None of the values below were measured. The formation energy and net spin moment per atom of these 8 crystals that contain silver were calculated with PBEsol in GPAW.

| crystal | structure | formation energy (eV/atom) | net moment per atom (μB) |
|---|---|---|---|
| CoAgAu2Sn4 | P2/m | −0.13 | 0.048 |
| Ag3Ir | Pmm2 | 0.33 | 0.039 |
| FeAgF4 | Cmmm | −1.67 | 0.000 |
| Ni2CuAg | Amm2 | 0.18 | 0.069 |
| CoAg | Cmmm | 0.50 | 0.852 |
| Co4Ag3Pd | R-3m | 0.37 | 0.907 |
| TiCo2Ag | Pmm2 | 0.13 | 0.325 |
| CoCuAg2 | Pmm2 | 0.33 | 0.404 |

CoAg tops the list for formation energy with 0.50 eV/atom, while FeAgF4 comes last with −1.67 eV/atom. By and large, the larger the net spin moment per atom, the higher the formation energy. Not every pair fits. With a net spin moment per atom of 0.325 μB, TiCo2Ag is ahead of Ag3Ir at 0.039 μB, but its formation energy of 0.13 eV/atom is lower than the 0.33 eV/atom of Ag3Ir.